Here we have 10 crystals that contain silver, and for each one the table lists the product of resistivity and mean free path, c-axis Drude plasma energy, density of states near the Fermi level and elastic constant C33, all calculated with PBEsol in VASP 6.6.1.

```
crystal           resistivity × mean free path (×10⁻¹⁶ Ω m²)  c-axis Drude plasma energy (eV)  DOS within 0.2 eV of the Fermi level (states/eV per atom)  C33 (GPa)
AgSbTe2 (R-3m)                                        23.040                            4.072                                                       0.27       75.9
Al3CuAg (P3m1)                                        12.800                            5.672                                                       0.29      177.8
LiAg (CsCl type)                                       9.438                            7.661                                                       0.29      100.7
Ag3Pt (I4/mmm)                                        11.318                            6.677                                                       0.30      180.8
MgAg (R-3m)                                            9.065                            8.722                                                       0.32      142.1
In2CuAg (P-6m2)                                        9.279                            7.605                                                       0.34      153.3
AlCoAg (I4mm)                                         11.734                            4.649                                                       0.48      173.9
CuAgIrRu (P4mm)                                        9.922                            4.000                                                       0.61      253.7
CoCu2Ag (P-6m2)                                        8.372                            6.395                                                       0.70      258.4
CuAgRhIr (P3m1)                                        7.667                            5.300                                                       0.92      326.9
```

If we look down the elastic constant C33 column, CuAgRhIr has the highest elastic constant C33, 326.9 GPa, while AgSbTe2 has the lowest elastic constant C33, 75.9 GPa. On the whole, elastic constant C33 and density of states near the Fermi level go up together, in the sense that crystals whose elastic constant C33 is higher mostly have a higher density of states near the Fermi level. Not every pair fits. With 177.8 GPa, Al3CuAg has a higher elastic constant C33 than MgAg (142.1 GPa), and still its density of states near the Fermi level of 0.29 states/eV per atom is lower than that of MgAg, 0.32 states/eV per atom. On average, the 5 crystals that contain copper come to an elastic constant C33 of 234.0 GPa, while the remaining crystals average 134.7 GPa.